### Density of states near the Fermi level and work function of films with (11-20) faces

The table below gives density of states near the Fermi level and work function for 11 films with (11-20) faces. All values were obtained from HSE06 calculations carried out in VASP. All structures used here were relaxed beforehand with r2SCAN.

```
crystal         crystal structure    film  DOS within 0.2 eV of the Fermi level (states/eV per atom)  work function (eV)
InAgSe2(11-20)               R-3m   5.9 Å                                                       0.14               4.880
AlB2(11-20)                P6/mmm   7.5 Å                                                       0.15               4.984
TiTaCN(11-20)                 R3m   6.1 Å                                                       0.26               3.785
CaSi2(11-20)                 R-3m   7.7 Å                                                       0.17               3.525
ZnCuTe2(11-20)               P3m1   4.1 Å                                                       0.27               5.727
TaNbC(11-20)                 P3m1   4.7 Å                                                       0.52               3.435
In2TeSe(11-20)               R-3m   6.4 Å                                                       0.28               4.596
ScAuSi(11-20)               P-6m2   6.3 Å                                                       0.32               4.397
In3Pd2(11-20)               P-3m1   9.1 Å                                                       0.30               4.379
HfBe2(11-20)               P6/mmm   3.8 Å                                                       0.60               4.243
BaSi2(11-20)            CdI2 type  10.1 Å                                                       0.19               2.998
```

Within this table, the work function and the density of states near the Fermi level show no clear relation. Of all entries, ZnCuTe2(11-20) shows the largest work function and BaSi2(11-20) the smallest, at 5.727 eV and 2.998 eV respectively. The 3 crystals that contain silicon have a mean work function of 3.640 eV, the others one of 4.504 eV.